Calculated change in volume per atom, density of states near the Fermi level and distance to the site's neighbours for point defects in crystals that contain vanadium

Here are 7 point defects in crystals that contain vanadium. For each one the table gives the change in volume per atom, density of states near the Fermi level and distance to the site's neighbours. These are calculated values, from r2SCAN+D3(BJ) runs in the unnamed code.

| crystal | crystal structure | defect | change in volume (%) | DOS within 0.4 eV of the Fermi level (states/eV per atom) | mean distance to neighbours (Å) |
|---|---|---|---|---|---|
| V | bcc | 6.25% Ti | 1.6 | 1.58 | 2.623 |
| V3Pd | Pm-3n | 16.7% Mo | 2.4 | 1.19 | 2.786 |
| V2Se | P4/nmm | I-doped, cell of 24 atoms | 3.8 | 0.77 | 2.789 |
| VSe2 | CdI2 type | P-doped, cell of 27 atoms | -1.5 | 0.51 | 2.351 |
| VMo3Te8 | Pm | P-doped, cell of 24 atoms | -1.6 | 0.39 | 2.358 |
| VPt3S8 | P-3m1 | Rh-doped, cell of 36 atoms | -2.9 | 0.34 | 2.356 |
| VO2 | P4_2/mnm | S-doped, cell of 24 atoms | 12.1 | 0.24 | 2.329 |

On the whole, a crystal with a larger distance to the site's neighbours also has a higher density of states near the Fermi level. This is a tendency, not a law. I-doped V2Se is an exception. Its distance to the site's neighbours is larger than that of V with 6.25% Ti (2.789 Å against 2.623 Å). Yet its density of states near the Fermi level is lower: 0.77 states/eV per atom against 1.58 states/eV per atom. Of all the crystals here, V with 6.25% Ti has the highest density of states near the Fermi level: 1.58 states/eV per atom. At the other end sits S-doped VO2, with 0.24 states/eV per atom.